The table below lists the c-axis Drude plasma energy, density, basal-plane product of resistivity and mean free path and formation energy of 6 crystals of space group P6/mmm, all calculated with PBEsol in VASP 6.6.1.

\begin{tabular}{lrrrr}
\hline
crystal & c-axis Drude plasma energy (eV) & density (g/cm³) & basal-plane product of resistivity and mean free path (×10⁻¹⁶ Ω m²) & formation energy (eV/atom) \\
\hline
CrAl2 & 3.049 & 4.351 & 9.9 & 0.0604 \\
LaZn5 & 4.752 & 7.400 & 20.2 & -0.3091 \\
CaPd5 & 5.790 & 9.062 & 11.1 & -0.3353 \\
SrAu5 & 7.716 & 14.363 & 19.8 & -0.4413 \\
ScP2 & 5.397 & 3.657 & 6.3 & -0.5813 \\
YSi2 & 5.491 & 4.314 & 6.8 & -0.6166 \\
\hline
\end{tabular}

A higher density mostly comes with a larger basal-plane product of resistivity and mean free path. Compare CaPd5 with LaZn5. CaPd5 has a higher density, 9.062 g/cm³ against 7.400 g/cm³, and still its basal-plane product of resistivity and mean free path, at 11.1 ×10⁻¹⁶ Ω m², is smaller than that of LaZn5, at 20.2 ×10⁻¹⁶ Ω m². Of all the crystals here, SrAu5 has the highest density (14.363 g/cm³) and ScP2 the lowest (3.657 g/cm³).